Results for films with (100) faces: work function and surface energy

The table lists the work function and surface energy of 9 films with (100) faces, calculated with PBEsol in GPAW.

```
crystal         crystal structure    film  work function (eV)  surface energy (J/m²)
TiWSi2Ge2(100)                 C2   6.2 Å               4.438                   1.84
Ca4P2O(100)                I4/mmm   6.7 Å               3.174                   1.06
TaW(100)                     Cmmm   4.8 Å               3.850                   3.74
Ti2Cu(100)                 I4/mmm   5.8 Å               3.700                   2.23
Al2Ga(100)                   C2/m   7.0 Å               3.930                   0.71
HfMoSi(100)                  Pnma   6.9 Å               3.336                   3.21
PtPb4(100)                 P4/nbm  13.4 Å               3.896                   0.67
Nb2AsP(100)                  Pmm2  15.2 Å               4.645                   2.62
Ag2Pd(100)                   C2/m   8.5 Å               4.568                   1.54
```

The surface energy does not follow the work function in any clear way here. Almost the same work function (3.850 eV for TaW(100), 3.896 eV for PtPb4(100)) goes with a clearly different surface energy (3.74 J/m² against 0.67 J/m²).